**Calculated effective electron mass and minimum direct gap for crystals that contain sodium**

The table below lists the effective electron mass and minimum direct gap of 6 crystals that contain sodium, calculated with LDA in SIESTA 5.4.2. The relaxation of the structures was done separately, with r2SCAN, before these calculations. Unlike the other columns, the mean atomic mass was not calculated but taken from the formula.

```
crystal           electron mass (mₑ)  minimum direct gap (eV)  mean atomic mass (u)
NaGaHg2Se3S (Cm)                 0.1                     0.41                 95.36
CsNaGe2Br6 (Pm)                  0.6                     2.95                 78.06
NaBiO2 (R-3m)                    0.3                     1.48                 65.99
Na3SbO4 (P-43n)                  0.4                     2.32                 31.84
Na2SeO4 (Cmcm)                   0.5                     3.40                 26.99
Na3LiO2 (Pn-3m)                  0.4                     2.46                 17.98
```

Looking down the columns, the crystals with the larger minimum direct gap usually also have the larger effective electron mass. This does not hold for Na2SeO4 and CsNaGe2Br6. Although Na2SeO4 has a larger minimum direct gap, 3.40 eV against 2.95 eV, its effective electron mass of 0.5 mₑ is smaller than the 0.6 mₑ of CsNaGe2Br6. Of all the crystals here, CsNaGe2Br6 has the largest effective electron mass (0.6 mₑ), while NaGaHg2Se3S has the smallest (0.1 mₑ).